### A table of density of states near the Fermi level, change in volume per atom, distance to the site's neighbours and substitution energy for lithium-doped crystals

This table lists the density of states near the Fermi level, change in volume per atom, distance to the site's neighbours and substitution energy of 6 lithium-doped crystals. All values were calculated with PBEsol in the unnamed code.

| crystal | crystal structure | defect | DOS within 0.4 eV of the Fermi level (states/eV per atom) | change in volume (%) | mean distance to neighbours (Å) | substitution energy (eV) |
|---|---|---|---|---|---|---|
| Sr2Cu3O5 | Cmmm | Li-doped, cell of 40 atoms | 0.2 | -0.1 | 2.026 | -1.980 |
| Ca2NiH4 | Cmmm | Li-doped, cell of 28 atoms | 0.3 | -2.2 | 2.439 | 0.823 |
| AgAu3 | I4/mmm | Li-doped, cell of 32 atoms | 0.3 | -0.7 | 2.844 | -1.072 |
| In2AuSn2 | C222 | Li-doped, cell of 30 atoms | 0.4 | -0.2 | 2.834 | 0.347 |
| HfGaNi | P-62m | Li-doped, cell of 27 atoms | 0.5 | 0.0 | 2.567 | 1.678 |
| AlRu | CsCl type | Li-doped, cell of 32 atoms | 0.8 | -0.4 | 2.576 | 2.526 |

In this set, Li-doped AlRu has the highest substitution energy: 2.526 eV. Li-doped Sr2Cu3O5 lies at the other end, with -1.980 eV. The density of states near the Fermi level and the substitution energy tend to rise together in this table. A crystal with a higher density of states near the Fermi level will most often have a higher substitution energy. A few may break the pattern. Here is a case that breaks the rule. Li-doped In2AuSn2 has a density of states near the Fermi level of 0.4 states/eV per atom, Li-doped Ca2NiH4 one of 0.3 states/eV per atom. So the density of states near the Fermi level is higher for Li-doped In2AuSn2. Its substitution energy is 0.347 eV, though, and that is lower than 0.823 eV for Li-doped Ca2NiH4. These are neutral defects. Their energies are given for atoms exchanged with the pure elements.